Notes on tin-doped crystals: distance to the site's neighbours and change in volume per atom

We look at 10 tin-doped crystals in this table. The distance to the site's neighbours and change in volume per atom were calculated with r2SCAN+SOC, using the unnamed code.

```
crystal   crystal structure                      defect  mean distance to neighbours (Å)  change in volume (%)
AlAgO2                 R-3m  Sn-doped, cell of 28 atoms                             2.05                  5.45
TiS               NiAs type  Sn-doped, cell of 36 atoms                             2.65                  3.76
CdP2                 Pna2_1  Sn-doped, cell of 24 atoms                             2.49                  3.15
Cr3Si                 Pm-3n  Sn-doped, cell of 32 atoms                             2.69                  2.99
NiSi                  P2_13  Sn-doped, cell of 32 atoms                             2.55                  2.93
Al                      fcc  Sn-doped, cell of 27 atoms                             2.91                  2.54
AlCo2Si2              P-3m1  Sn-doped, cell of 45 atoms                             2.44                  1.52
TaV2            cubic Laves  Sn-doped, cell of 24 atoms                             3.03                  0.83
Ag                 P6_3/mmc  Sn-doped, cell of 36 atoms                             2.94                  0.70
Sc3InN                Pm-3m  Sn-doped, cell of 35 atoms                             3.15                 −0.13
```

Crystals with a larger distance to the site's neighbours tend to have a smaller change in volume per atom. The tendency does not always hold. For Sn-doped TiS the distance to the site's neighbours is 2.65 Å, for Sn-doped AlCo2Si2 it is 2.44 Å. The change in volume per atom of Sn-doped TiS is 3.76 %, which is larger than the 1.52 % of Sn-doped AlCo2Si2.